### Calculated formation energy, density and shear modulus of crystals of space group Cmmm

The table below lists formation energy, density and shear modulus for 7 crystals of space group Cmmm. All values were calculated at the r2SCAN level with the unnamed plane-wave code.

```
crystal       formation energy (eV/atom)  density (g/cm³)  shear modulus (GPa)
HfGeO4                           −2.7096             7.96                  123
ZrGeO4                           −2.6572             5.67                  115
TiGeO4                           −2.5598             5.17                  134
W2MoO9                           −2.1632             5.64                  119
Bi4TeSeO4                        −0.9911             9.41                   32
CoIr2Sn3                         −0.1214            11.76                   83
Mn3Cd2Re3Ge4                      0.1576             9.70                   65
```

The highest shear modulus in the table belongs to TiGeO4 (134 GPa), the lowest to Bi4TeSeO4 (32 GPa). In general, the shear modulus is lower where the density is higher. The relation is a tendency, not a rule.

A counterexample is CoIr2Sn3 against Bi4TeSeO4: its density is higher (11.76 g/cm³ against 9.41 g/cm³), but its shear modulus of 83 GPa is higher than the 32 GPa of Bi4TeSeO4. Splitting the table by whether the crystals contain germanium gives mean shear moduli of 109 GPa for those 4 crystals and 78 GPa for the others.